## Crystals that contain beryllium with their computed maximum zone-centre phonon frequency without LO shift, elastic constant C11 and Young's modulus

We calculated the maximum zone-centre phonon frequency without LO shift, elastic constant C11 and Young's modulus for 14 crystals that contain beryllium using PET-OMAD-S in UPET, and the results are gathered in the table.

```
crystal	max. phonon at Γ, no LO shift (cm⁻¹)	C11 (GPa)	Young's modulus (GPa)
BeTe (zinc blende)	468.3	94.39	94.35
Mg2BeHg2Te5 (R3m)	460.0	56.45	34.04
LiBe2GeSn (P4/nmm)	583.8	85.94	58.89
BeCd2Te2S (I-4m2)	455.2	83.79	54.45
Be4CdS5 (R3m)	640.2	136.44	113.52
BeCd3TeSe3 (P3m1)	492.5	72.32	47.98
BeHg4Te4Se (R3m)	460.8	62.05	36.10
Be5Co (F-43m)	1003.7	284.79	275.49
BeNi (CsCl type)	494.9	236.61	223.12
ZnBe5 (P6/mmm)	846.8	224.05	206.41
Zn3BeCd3Se7 (R3m)	521.9	86.49	58.44
BeSnAs2 (I-42d)	528.1	96.23	91.38
K2Be2BiAs (P-6m2)	549.2	98.64	58.61
Zn3Be2Hg3S8 (P3m1)	612.9	94.50	71.16
```

By and large, the elastic constant C11 and the Young's modulus rise together here: where the elastic constant C11 is higher, the Young's modulus is usually higher too. A case that breaks the pattern is K2Be2BiAs. Its elastic constant C11 of 98.64 GPa is higher than the 94.39 GPa of BeTe, and yet its Young's modulus, at 58.61 GPa, is lower than the 94.35 GPa of BeTe.